# Crystals of space group Amm2: calculated volume per atom and density

The volume per atom and density of 9 crystals of space group Amm2 were obtained from PBEsol calculations performed with GPAW 26.7.0 and are collected in the table. The column for the mean atomic mass is given by the formula and does not depend on the calculations.

| crystal | volume per atom (Å³) | density (g/cm³) | mean atomic mass (u) |
|---|---|---|---|
| ZrTi3O8 | 10.8 | 4.67 | 30.2 |
| Ba2SrTi3O9 | 12.5 | 5.78 | 43.3 |
| TaAl2CoNi2 | 12.6 | 9.04 | 68.5 |
| Sc3Ir2RuP3 | 14.7 | 8.93 | 79.3 |
| Zn3Ga2Cd3 | 17.9 | 7.80 | 84.1 |
| BaTiSe3 | 25.2 | 5.56 | 84.4 |
| CuAu | 15.3 | 14.10 | 130.3 |
| YZrPt2 | 19.9 | 11.91 | 142.6 |
| La2Ag3Pt3 | 20.5 | 12.00 | 148.3 |

Where the volume per atom is larger, the mean atomic mass is mostly higher too. A departure from this tendency is seen for BaTiSe3 and YZrPt2. Although the volume per atom of BaTiSe3 (25.2 Å³) is larger than that of YZrPt2 (19.9 Å³), its mean atomic mass is lower, at 84.4 u against 142.6 u. The volume per atom ranges from 10.8 Å³ for ZrTi3O8 to 25.2 Å³ for BaTiSe3.